**Point defects in crystals that contain oxygen: gap between filled and empty levels and maximum atomic spin moment**

For 8 point defects in crystals that contain oxygen the table gives gap between filled and empty levels and maximum atomic spin moment, each value calculated at the revTPSS level with VASP 6.6.1. The geometries used here come from an earlier relaxation with PBE.

```
crystal   crystal structure                                      defect  gap between filled and empty levels (eV)  max. spin moment of an atom (μB)
Rb3NbO8               I-42m  Rb vacancy (8-fold site), cell of 23 atoms                                     0.000                             0.099
GaIn3O6                  R3                  Cd-doped, cell of 40 atoms                                     0.000                             0.104
MgZnCdO3              P-3m1                Mg vacancy, cell of 47 atoms                                     0.000                             0.197
NaCuO2                 C2/m                                     16.7% F                                     0.041                             0.296
LuYO3                   R32                 Y vacancy, cell of 29 atoms                                     0.062                             0.607
YTaO4                  P2/c                 Y vacancy, cell of 23 atoms                                     0.254                             0.429
YNbO4                  C2/c                                     12.5% N                                     0.653                             0.490
TaNbO5               Pmc2_1                                       10% N                                     0.660                             0.541
```

There is a tendency here: where the gap between filled and empty levels is larger, the maximum atomic spin moment is usually larger too. Compare YNbO4 with 12.5% N with the Y vacancy in LuYO3. The gap between filled and empty levels is larger for YNbO4 with 12.5% N (0.653 eV against 0.062 eV), but the maximum atomic spin moment of YNbO4 with 12.5% N is smaller (0.490 μB against 0.607 μB).